This table holds lattice parameter a, minimum optical phonon frequency, maximum zone-centre phonon frequency without LO shift and density of 6 crystals of the CdI2 type. None of it is measured. I calculated everything with PBE in GPAW 26.7.0.

\begin{tabular}{lrrrr}
\hline
crystal & a (Å) & min. optical phonon at Γ (cm⁻¹) & max. phonon at Γ, no LO shift (cm⁻¹) & density (g/cm³) \\
\hline
Nb2N & 3.1334 & 152 & 528.0 & 8.063 \\
SrGe2 & 4.1705 & 110 & 211.5 & 4.940 \\
Co2Rh & 2.6122 & 104 & 278.9 & 9.907 \\
CoCu2 & 2.5217 & 98 & 238.2 & 8.835 \\
Co2Ag & 2.6587 & 66 & 280.9 & 9.354 \\
Al2Sn & 3.1789 & 48 & 273.0 & 4.578 \\
\hline
\end{tabular}

The lattice parameter a ranges from 2.5217 Å for CoCu2 to 4.1705 Å for SrGe2. The density and the lattice parameter a tend to move in opposite directions here. Compare SrGe2 and Al2Sn. The density of SrGe2 is higher (4.940 g/cm³ against 4.578 g/cm³), but its lattice parameter a, 4.1705 Å, is larger than that of Al2Sn, 3.1789 Å. I expect the PBE densities to be slightly low, since PBE usually gives volumes a bit larger than measured.